Results for films that contain caesium: surface energy, minimum direct gap and mean nearest-neighbour distance

The table lists surface energy, minimum direct gap and mean nearest-neighbour distance for 10 films that contain caesium, all calculated with r2SCAN in VASP.

| crystal | crystal structure | film | surface energy (J/m²) | minimum direct gap (eV) | mean nearest-neighbour distance (Å) |
|---|---|---|---|---|---|
| Cs2SnI6(111) | Fm-3m | 6.7 Å | 0.065 | 1.0 | 3.1295 |
| CsO(010) | Immm | 6.4 Å | 0.195 | 1.6 | 2.1831 |
| Cs2S3(100) | Cmc2_1 | 11.4 Å | 0.200 | 1.8 | 2.6233 |
| CsLuS2(11-20) | R-3m | 5.9 Å | 0.661 | 2.2 | 2.8300 |
| Cs2SeBr6(111) | Fm-3m | 12.3 Å | 0.087 | 2.3 | 2.8582 |
| CsGaS2(001) | C2/c | 5.5 Å | 0.397 | 3.4 | 2.5115 |
| CsAgCl2(001) | Cmcm | 5.5 Å | 0.166 | 3.4 | 2.7804 |
| CsTlICl(110) | P4mm | 13.7 Å | 0.087 | 3.4 | 3.1642 |
| CsBaI3(100) | Pnma | 9.1 Å | 0.125 | 4.2 | 3.5045 |
| CsSbF6(11-20) | R-3 | 3.8 Å | 0.117 | 6.5 | 2.0395 |

The largest minimum direct gap was found for CsSbF6(11-20), at 6.5 eV. The smallest minimum direct gap was that of Cs2SnI6(111), at 1.0 eV. Across these crystals, the surface energy showed no clear dependence on the minimum direct gap.